Calculated band gap and effective electron mass for crystals of space group P4/mmm

The following table holds calculated values of the band gap and effective electron mass for 12 crystals of space group P4/mmm. The calculations were done with PBEsol in VASP. Some of the crystals here exist only on paper, and calculations of this kind cannot show whether all of them can be made.

| crystal | band gap (eV) | electron mass (mₑ) |
|---|---|---|
| Ca6SbPN2 | 0.47 | 0.199 |
| ScAlN2 | 0.58 | 0.200 |
| NaYGe2O6 | 1.14 | 0.222 |
| YScAl2N4 | 0.37 | 0.263 |
| Li2NbSbO6 | 1.17 | 0.269 |
| BaNa4S2Br2 | 2.06 | 0.325 |
| RbKZn2F6 | 3.64 | 0.427 |
| NaTlI2 | 1.82 | 0.434 |
| BaCaZr2O6 | 3.22 | 0.492 |
| RbLaTa2O7 | 2.22 | 0.502 |
| Ca3Ti2SnO9 | 1.76 | 0.595 |
| Sr3Ti2SnO9 | 1.85 | 0.600 |

Where the band gap is larger, the effective electron mass is mostly larger too. An exception is seen with RbKZn2F6 and Ca3Ti2SnO9: RbKZn2F6 has the larger band gap (3.64 eV against 1.76 eV), yet its effective electron mass (0.427 mₑ) is smaller than that of Ca3Ti2SnO9 (0.595 mₑ). Averaged over the 3 crystals that contain nitrogen, the effective electron mass comes to 0.221 mₑ. The other crystals give a mean of 0.430 mₑ.